## On the distance to the site's neighbours and substitution energy of point defects in crystals that contain oxygen

In the table that follows, 13 point defects in crystals that contain oxygen are listed together with their distance to the site's neighbours and substitution energy, as calculated with PET-OMat-S in UPET.

| crystal | crystal structure | defect | mean distance to neighbours (Å) | substitution energy (eV) |
|---|---|---|---|---|
| Ba2LaCu3O6 | P4/mmm | K-doped, cell of 24 atoms | 2.897 | 3.08 |
| LaAgO2 | R-3m | Ba-doped, cell of 28 atoms | 2.686 | 3.41 |
| Mg4SiGeO8 | P3m1 | Sn-doped, cell of 28 atoms | 2.425 | 3.69 |
| Zn2SiO4 | I-42d | Au-doped, cell of 28 atoms | 2.261 | 4.51 |
| In2O3 | R-3c | Sn-doped, cell of 30 atoms | 2.147 | 0.31 |
| Al2O3 | R-3 | In-doped, cell of 40 atoms | 2.123 | 4.84 |
| Zr4H7O | P-43m | Hf-doped, cell of 24 atoms | 2.083 | 0.22 |
| ScSbO4 | I-4 | Lu-doped, cell of 48 atoms | 2.063 | -0.37 |
| In2CdO4 | spinel | Ti-doped, cell of 28 atoms | 2.029 | -3.35 |
| La2CuO4 | Cmce | Li-doped, cell of 28 atoms | 1.963 | -2.64 |
| Mg2TiGeO6 | R3 | Al-doped, cell of 40 atoms | 1.948 | 2.00 |
| Li6ZnO4 | P4_2/nmc | Ga-doped, cell of 44 atoms | 1.908 | 0.09 |
| LiBrO4 | – | S-doped, sheet, cell of 24 atoms | 1.487 | -6.34 |

The substitution energy ranges from -6.34 eV for S-doped LiBrO4 to 4.84 eV for In-doped Al2O3. The distance to the site's neighbours and the substitution energy are broadly related in the same sense, a larger distance to the site's neighbours usually going with a higher substitution energy.

Comparison of K-doped Ba2LaCu3O6 with In-doped Al2O3 shows a departure from this pattern. The distance to the site's neighbours of K-doped Ba2LaCu3O6 is larger (2.897 Å compared with 2.123 Å), whereas its substitution energy is lower (3.08 eV compared with 4.84 eV). The crystals Li-doped La2CuO4 and Al-doped Mg2TiGeO6 have nearly the same distance to the site's neighbours (1.963 Å and 1.948 Å), yet their substitution energies differ clearly (-2.64 eV and 2.00 eV).

All defects are taken to be neutral. Their energies are given for atoms exchanged with the pure elements.